Point defects in crystals that contain tantalum, outward shift of the neighbours, defect formation energy and maximum shift of a host atom

Here you find 7 point defects in crystals that contain tantalum, each with its outward shift of the neighbours, defect formation energy and maximum shift of a host atom. These numbers come from PET-OMat-S calculations run in UPET.

| crystal | crystal structure | defect | mean outward shift of neighbours (Å) | defect formation energy (eV) | max. shift of a host atom (Å) |
|---|---|---|---|---|---|
| TaRuN | P4/nmm | Ru vacancy, cell of 23 atoms | -0.01 | 1.23 | 0.1 |
| TaNbP2 | Imm2 | Ta vacancy, cell of 35 atoms | -0.03 | 3.59 | 0.1 |
| Ta3Nb2VN6 | P3 | N vacancy (next to 1 Nb, 3 Ta and 1 V), cell of 35 atoms | 0.00 | 2.56 | 0.1 |
| TaAlCu2 | P4/mmm | Al vacancy, cell of 31 atoms | -0.07 | 1.74 | 0.1 |
| TaMoN2 | P-3m1 | Mo vacancy (site 1 of 2), cell of 31 atoms | 0.03 | 1.71 | 0.2 |
| TaSi3C4 | P3m1 | Si vacancy (site 2 of 3), cell of 31 atoms | 0.22 | 5.36 | 0.2 |
| TaAsBr | – | Br vacancy, sheet, cell of 35 atoms | 0.71 | 2.02 | 1.3 |

The largest outward shift of the neighbours in the table belongs to the Br vacancy in TaAsBr, with 0.71 Å, and the smallest to the Al vacancy in TaAlCu2, with -0.07 Å. Crystals with a larger maximum shift of a host atom mostly have a larger outward shift of the neighbours as well.

The defects are neutral, and their energies are given for atoms exchanged with the pure elements.